For 8 crystals of space group Amm2 we calculated the mean nearest-neighbour distance and density with PBE in the unnamed plane-wave code. The values are set out in the following table. The mean atomic mass is derived from the formula, not from the calculations.

| crystal | mean nearest-neighbour distance (Å) | mean atomic mass (u) | density (g/cm³) |
|---|---|---|---|
| BaSrPt2Sb6 | 2.874 | 135 | 7.9 |
| Hg4Sn2TeSeS4 | 2.746 | 115 | 7.7 |
| Al4NiAgPt2 | 2.599 | 83 | 9.5 |
| TiTaAl4 | 2.729 | 56 | 5.8 |
| CsLuTi2O6 | 1.989 | 50 | 6.1 |
| TiAl2CoCu2 | 2.489 | 48 | 6.0 |
| ZrTi7N4 | 2.079 | 40 | 5.2 |
| ZrGe3O8 | 1.876 | 36 | 5.3 |

A higher density tends to go with a higher mean atomic mass, although not in every case. Compare Al4NiAgPt2 with BaSrPt2Sb6: density 9.5 g/cm³ against 7.9 g/cm³, mean atomic mass 83 u against 135 u. Here the higher density comes with a lower mean atomic mass, contrary to the tendency. Volume per atom accounts for the difference. At 28.20 Å³, the atoms of BaSrPt2Sb6 take up more room than those of Al4NiAgPt2 at 14.53 Å³, so BaSrPt2Sb6 is less dense even with its heavier atoms. Splitting the table, the 4 crystals that contain titanium give a mean density of 5.8 g/cm³ and the others 7.6 g/cm³. At the top of the range for density is Al4NiAgPt2, with 9.5 g/cm³. At the bottom is ZrTi7N4, with 5.2 g/cm³.